# Calculated maximum shift of a host atom and outward shift of the neighbours of point defects in crystals that contain sulfur

Table 1 lists the maximum shift of a host atom and outward shift of the neighbours of 17 point defects in crystals that contain sulfur, calculated at the MACE-MPA-0+D3(BJ) level with MACE.

```
crystal     crystal structure                                                                 defect  max. shift of a host atom (Å)  mean outward shift of neighbours (Å)
SiS2                     Ibam                                     S-on-Si antisite, cell of 36 atoms                          0.968                                 -0.03
Hf5SeS9                  P3m1                       Se-on-S antisite (site 9 of 9), cell of 45 atoms                          0.054                                  0.05
CdS                 rock salt                                            S vacancy, cell of 31 atoms                          0.075                                  0.07
HfPtS4                   C2/m                                           Pt vacancy, cell of 35 atoms                          0.324                                  0.11
W2Se3S                   P3m1                             Se vacancy (site 2 of 3), cell of 23 atoms                          0.093                                 -0.06
ZrSnSeS3                 P3m1                                    Zr-on-Sn antisite, cell of 24 atoms                          0.022                                  0.00
MoS2                 P6_3/mmc                                           Mo vacancy, cell of 23 atoms                          0.115                                 -0.12
WSeS                    P-6m2              Se-on-W antisite (next to 3 S and 3 Se), cell of 36 atoms                          0.184                                  0.10
W2SeS3                  P-6m2                              S vacancy (site 3 of 3), cell of 35 atoms                          0.100                                  0.10
Ga4TeSeS2                P3m1                              S vacancy (site 1 of 2), cell of 31 atoms                          0.249                                 -0.25
Mo4TeSe3S4               P3m1                             Mo vacancy (site 3 of 4), cell of 35 atoms                          0.142                                 -0.12
ZrHf2TiS8                   –             S vacancy (next to 2 Hf and 1 Ti), sheet, cell of 35 atoms                          0.329                                  0.32
Mg2TeS                   P3m1                             Te vacancy (site 1 of 2), cell of 31 atoms                          1.415                                 -0.02
Mo4Se7S                    Pm                       S-on-Se antisite (site 4 of 7), cell of 24 atoms                          0.026                                 -0.02
Mo2Se3S                 P-3m1              S-on-Mo antisite (next to 3 S and 3 Se), cell of 36 atoms                          0.218                                  0.04
CaS                    I4/mmm  Ca vacancy, −1.5% biaxial strain in the (001) plane, cell of 31 atoms                          0.085                                  0.08
Cu2HgGeS4               I-42m   S vacancy, +1.5% biaxial strain in the (001) plane, cell of 31 atoms                          1.319                                 -0.20
```

- Comparing the maximum shift of a host atom with the outward shift of the neighbours across the table reveals no clear trend.
- The outward shift of the neighbours ranges from -0.25 Å for the S vacancy in Ga4TeSeS2 to 0.32 Å for the S vacancy in ZrHf2TiS8.
- A mean outward shift of the neighbours of 0.16 Å is found for the 3 crystals that contain hafnium, and one of -0.03 Å for all others.